For 9 crystals of space group R-3m that contain oxygen, minimum direct gaps were calculated with TASK, using GPAW 26.7.0. The table gives the results. Geometries were taken from PBEsol relaxations done before these calculations. Mean atomic masses come from the formulas, not from the calculations.

| crystal | mean atomic mass (u) | minimum direct gap (eV) |
|---|---|---|
| Al3NO3 | 20.42 | 6.340 |
| HfTiO4 | 48.39 | 2.526 |
| NaCoO2 | 28.48 | 1.885 |
| YCuO2 | 46.11 | 3.518 |
| LiCoO2 | 24.47 | 1.871 |
| CuScO2 | 35.12 | 2.917 |
| CoAgO2 | 49.70 | 0.523 |
| NaInO2 | 42.45 | 3.899 |
| Cs2O | 93.94 | 3.919 |

Sorting by mean atomic mass does not bring out any clear order in minimum direct gap. Averaged over the 3 crystals that contain cobalt, the minimum direct gap comes to 1.426 eV. Over the others it comes to 3.853 eV. 6.340 eV for Al3NO3 is the largest minimum direct gap listed. The smallest is 0.523 eV, for CoAgO2.